For 8 films with (010) faces I calculated the minimum direct gap, mean nearest-neighbour distance and ionisation energy with PBE, using Quantum ESPRESSO 7.5. The results are in the table.

| crystal | crystal structure | film | minimum direct gap (eV) | mean nearest-neighbour distance (Å) | ionisation energy (eV) |
|---|---|---|---|---|---|
| ZnHg2Te3(010) | Imm2 | 6.9 Å | 0.93 | 2.74 | 5.05 |
| Y2Cl3(010) | C2/m | 7.7 Å | 0.21 | 2.68 | 2.95 |
| ZnCd2Se2S(010) | Cm | 4.2 Å | 2.07 | 2.40 | 5.84 |
| LaYO3(010) | P2_1/m | 3.8 Å | 3.39 | 2.19 | 4.65 |
| YSc2AlN4(010) | C2/m | 6.4 Å | 0.96 | 2.01 | 3.12 |
| ZnWO4(010) | P2/c | 5.8 Å | 3.52 | 1.86 | 7.37 |
| GaAlN2(010) | Cm | 4.8 Å | 1.56 | 1.86 | 5.45 |
| SiCO4(010) | Cc | 11.7 Å | 3.06 | 1.39 | 8.38 |

Of all the crystals in the table, ZnWO4(010) came out with the largest minimum direct gap, 3.52 eV, while Y2Cl3(010) came out with the smallest minimum direct gap, 0.21 eV. There was a general tendency for a higher ionisation energy to go with a larger minimum direct gap.

This did not hold for ZnCd2Se2S(010) compared with LaYO3(010). With a higher ionisation energy of 5.84 eV against 4.65 eV, ZnCd2Se2S(010) still had a smaller minimum direct gap, 2.07 eV against 3.39 eV. Averaged over the 3 crystals that contain oxygen, the minimum direct gap was 3.32 eV. For the others the mean was 1.15 eV.